**Current results on densities of states near the Fermi level for crystals of two elements**

I have now computed densities of states near the Fermi level for 20 crystals of two elements with PBE, running CP2K, and the results are collected in the following table. Before these calculations, the structures had been relaxed with PBEsol. I list the mean atomic mass for reference. It comes from the chemical formula, not from the calculations.

| crystal | mean atomic mass (u) | DOS within 0.2 eV of the Fermi level (states/eV per atom) |
|---|---|---|
| PdPt3 (P4/mmm) | 172.9 | 1.756 |
| ScTe (wurtzite) | 86.3 | 1.694 |
| ZrNb7 (P2/m) | 92.7 | 1.544 |
| Zr2Ga (I4/mcm) | 84.1 | 0.912 |
| Co2Si (P6_3/mmc) | 48.7 | 0.865 |
| PdF2 (P4_2/mnm) | 48.1 | 0.767 |
| Rh3Te2 (Cmcm) | 112.8 | 0.651 |
| ReSi (P2_13) | 107.1 | 0.642 |
| PtPb4 (P4/nbm) | 204.8 | 0.477 |
| TaMo4 (R-3m) | 113.0 | 0.466 |
| LaIn3 (Cu3Au type) | 120.8 | 0.461 |
| TiW4 (R-3m) | 156.6 | 0.449 |
| BaN2 (C2/c) | 55.1 | 0.448 |
| TaGe2 (Fddd) | 108.7 | 0.391 |
| NbO (Pm-3m) | 54.5 | 0.370 |
| Ta2N (P-31m) | 125.3 | 0.351 |
| ZrSi (Cmcm) | 59.7 | 0.274 |
| TiRu (CsCl type) | 74.5 | 0.265 |
| CaSi2 (R-3m) | 32.1 | 0.212 |
| TaN (WC type) | 97.5 | 0.031 |

Among these results, TaN has the lowest density of states near the Fermi level (0.031 states/eV per atom) and PdPt3 the highest density of states near the Fermi level (1.756 states/eV per atom). As far as these results go, there is no clear link between mean atomic mass and density of states near the Fermi level. The 3 crystals that contain nitrogen have a mean density of states near the Fermi level of 0.277 states/eV per atom, while the others average 0.717 states/eV per atom.